# Degree of spin polarisation near the Fermi level and density of states near the Fermi level in crystals that contain selenium, computed values

Below are 19 crystals that contain selenium. We calculated their degree of spin polarisation near the Fermi level and density of states near the Fermi level with r2SCAN, using VASP 6.6.1. We did not relax the structures with the same method. The relaxation was done before, with PBEsol. The mean atomic mass does not come from the calculations. You can get it from the formula alone.

| crystal | degree of spin polarisation (%) | DOS within 0.2 eV of the Fermi level (states/eV per atom) | mean atomic mass (u) |
|---|---|---|---|
| ZrHfVSe6 (P3m1) | 1 | 0.3 | 88.28 |
| CoCu2SnSe4 (I-42m) | 2 | 0.2 | 77.58 |
| FePdTe2Se2 (P2/m) | 22 | 0.4 | 95.90 |
| La2AlFeSe6 (Fm-3m) | 35 | 0.5 | 83.45 |
| MnCoTeSe (P3m1) | 35 | 0.4 | 80.11 |
| CrSe (NiAs type) | 38 | 0.5 | 65.48 |
| NbCrSe2 (P-6m2) | 38 | 0.3 | 75.71 |
| Fe2TeSe (P-6m2) | 43 | 0.8 | 79.57 |
| TiTlSeO (Pmm2) | 47 | 0.4 | 86.80 |
| V3Te2Se (P-6m2) | 47 | 0.7 | 81.17 |
| NbCrSe4 (Cmmm) | 53 | 0.4 | 76.80 |
| La2TiFeSe6 (Fm-3m) | 58 | 0.5 | 85.54 |
| La2ScFeSe6 (Fm-3m) | 90 | 0.5 | 85.24 |
| FePb2TeSe2 (P3m1) | 91 | 0.5 | 125.96 |
| TbSe (rock salt) | 92 | 4.4 | 118.95 |
| Co3Si2SeS (R3m) | 92 | 0.3 | 49.14 |
| NbCr2AlSe6 (R3) | 97 | 0.2 | 69.77 |
| CrCoTeSe (P3m1) | 97 | 0.2 | 79.38 |
| Li2VSe2 (P-4m2) | 100 | 0.3 | 44.55 |

We find no clear link between degree of spin polarisation near the Fermi level and mean atomic mass in this data. Compare La2ScFeSe6 and FePb2TeSe2. The degree of spin polarisation near the Fermi level is nearly equal (90 % and 91 %). The mean atomic mass, however, is 85.24 u and 125.96 u.